The table below lists the density of states near the Fermi level, change in volume per atom and substitution energy of 19 point defects in crystals that contain hafnium, all of which I calculated with PBEsol in VASP 6.6.1.

| crystal | crystal structure | defect | DOS within 0.4 eV of the Fermi level (states/eV per atom) | change in volume (%) | substitution energy (eV) |
|---|---|---|---|---|---|
| HfTaMoSi6 | P2 | W-doped, cell of 36 atoms | 0.3 | -0.600 | 0.637 |
| ZrHf3C2N2 | P4mm | P-doped, cell of 32 atoms | 0.2 | 2.677 | 1.460 |
| HfWO4 | Cmmm | Si-doped, cell of 24 atoms | 0.5 | -4.617 | -2.776 |
| Hf2TlC | P6_3/mmc | B-doped, cell of 32 atoms | 0.3 | 0.918 | 1.117 |
| Hf3CN2 | P-3m1 | O-doped, cell of 24 atoms | 0.3 | 0.088 | -1.115 |
| Hf2TiCN2 | P-3m1 | Sn-doped, cell of 24 atoms | 0.3 | 0.789 | 6.133 |
| HfTaNb2N4 | P3m1 | C-doped, cell of 32 atoms | 0.2 | 0.355 | 1.648 |
| ZrHfN2 | P4/mmm | O-doped, cell of 32 atoms | 0.3 | 0.146 | -1.120 |
| HfMo2 | cubic Laves | Zr-doped, cell of 24 atoms | 0.6 | 0.221 | 0.086 |
| HfTi3C3N | R3m | Zr-doped, cell of 32 atoms | 0.2 | 0.270 | 0.294 |
| Hf4Co7Ge6 | Im-3m | Al-doped, cell of 34 atoms | 0.6 | 2.190 | 2.084 |
| SrHfSb2 | R-3m | Se-doped, cell of 28 atoms | 0.3 | -1.339 | -1.369 |
| HfTiN | Cmmm | Nb-doped, cell of 24 atoms | 0.5 | -0.807 | 0.533 |
| HfTi2CN2 | I4/mmm | B-doped, cell of 30 atoms | 0.4 | 0.748 | 1.187 |
| ZrHf | WC type | Y-doped, −3% biaxial strain in the (0001) plane, cell of 36 atoms | 1.1 | 0.365 | 0.459 |
| Zr3HfN4 | Pm-3m | O-doped, cell of 32 atoms | 0.3 | 0.114 | -1.414 |
| HfTi3Si8 | Amm2 | As-doped, cell of 36 atoms | 0.3 | 0.643 | 0.674 |
| HfTiSi3Ge | Cm | Mg-doped, cell of 24 atoms | 0.3 | 1.716 | 2.555 |
| HfNi2Si2 | I4/mmm | Co-doped, cell of 25 atoms | 0.6 | -0.121 | 0.135 |

At the top of the range for change in volume per atom is P-doped ZrHf3C2N2 with 2.677 %, and at the bottom is Si-doped HfWO4 with -4.617 %. In general I found that a higher substitution energy goes together with a larger change in volume per atom, but not in every case. For W-doped HfTaMoSi6 and Zr-doped HfMo2, the relation is reversed. The substitution energy of W-doped HfTaMoSi6 is higher (0.637 eV against 0.086 eV), but its change in volume per atom is smaller (-0.600 % against 0.221 %). The comparison of Nb-doped HfTiN with O-doped ZrHfN2 breaks the tendency too: Nb-doped HfTiN has a higher substitution energy, 0.533 eV rather than -1.120 eV, but a change in volume per atom that is smaller, -0.807 % rather than 0.146 %.

For the defects, which are neutral, the energies are calculated with the pure elements as the source and sink of atoms.